### Mean nearest-neighbour distance, formation energy, Debye temperature and shear modulus of crystals of space group Pmn2_1

Values of mean nearest-neighbour distance, formation energy, Debye temperature and shear modulus for 8 crystals of space group Pmn2_1 follow. They were calculated with MACE-MPA-0 in MACE 0.3.16.

<table>
<tr><th>crystal</th><th>mean nearest-neighbour distance (Å)</th><th>formation energy (eV/atom)</th><th>elastic Debye temperature (K)</th><th>shear modulus (GPa)</th></tr>
<tr><td>HfNbO4</td><td>1.9668</td><td>−3.020</td><td>230.65</td><td>16</td></tr>
<tr><td>Mn2CoNiP2</td><td>2.2469</td><td>−0.638</td><td>524.31</td><td>90</td></tr>
<tr><td>Nb2MnCrP2</td><td>2.3935</td><td>−0.807</td><td>513.09</td><td>98</td></tr>
<tr><td>VFeAs2</td><td>2.4080</td><td>−0.322</td><td>429.63</td><td>74</td></tr>
<tr><td>HfNb2MnP2</td><td>2.5112</td><td>−0.757</td><td>364.09</td><td>64</td></tr>
<tr><td>PdPtGe2</td><td>2.5126</td><td>−0.483</td><td>257.44</td><td>43</td></tr>
<tr><td>MoSiGe</td><td>2.5606</td><td>−0.268</td><td>543.29</td><td>119</td></tr>
<tr><td>Pb2SeS</td><td>2.9910</td><td>−0.556</td><td>172.28</td><td>19</td></tr>
</table>

Debye temperature and shear modulus tend to rise together. Compared with Pb2SeS, HfNbO4 has the higher Debye temperature (230.65 K against 172.28 K), yet its shear modulus of 16 GPa is lower than the 19 GPa of Pb2SeS. Mean Debye temperature: 467.16 K for the 3 crystals that contain phosphorus, 326.66 K for the rest.